Calculated change in volume per atom and substitution energy are given for 11 arsenic-doped crystals. The calculations used PET-OMAD-S+D3(BJ) and were run in UPET.

```
crystal    crystal structure                                                                defect  change in volume (%)  substitution energy (eV)
Zn3Hg2S5                 R3m                                            As-doped, cell of 30 atoms                  0.91                      2.58
CdS              zinc blende                                            As-doped, cell of 32 atoms                  0.81                      2.46
CuInS2                 I-42d                                            As-doped, cell of 32 atoms                  1.47                      2.32
WMo3S8                  Pmm2                                            As-doped, cell of 24 atoms                  0.60                      1.74
Mo2SeS3                 P3m1                                            As-doped, cell of 24 atoms                  0.59                      1.62
MgZnCdTe3             P6_3mc                                            As-doped, cell of 36 atoms                 -1.19                      1.35
Mo2TeSe3                P3m1  As-doped, −1.5% biaxial strain in the (0001) plane, cell of 54 atoms                 -0.22                      1.01
TaP                   I4_1md                                            As-doped, cell of 36 atoms                  0.58                      0.94
AlP              zinc blende                                            As-doped, cell of 54 atoms                  0.38                      0.34
Si7Ge2C3                  Cm                                            As-doped, cell of 36 atoms                  0.16                      0.09
In2SbP                 P-4m2                                            As-doped, cell of 32 atoms                 -1.28                     -0.38
```

The change in volume per atom and the substitution energy broadly rise together: a larger change in volume per atom usually comes with a higher substitution energy. The tendency does not hold for As-doped AlP compared with As-doped MgZnCdTe3. With a larger change in volume per atom (0.38 %, against -1.19 % for As-doped MgZnCdTe3), As-doped AlP has a lower substitution energy, 0.34 eV against 1.35 eV. Splitting the table by whether the crystals contain sulfur gives mean substitution energies of 2.14 eV for those 5 crystals and 0.56 eV for the others.

The defects carry no charge, and the atoms added or removed are exchanged with the pure elements.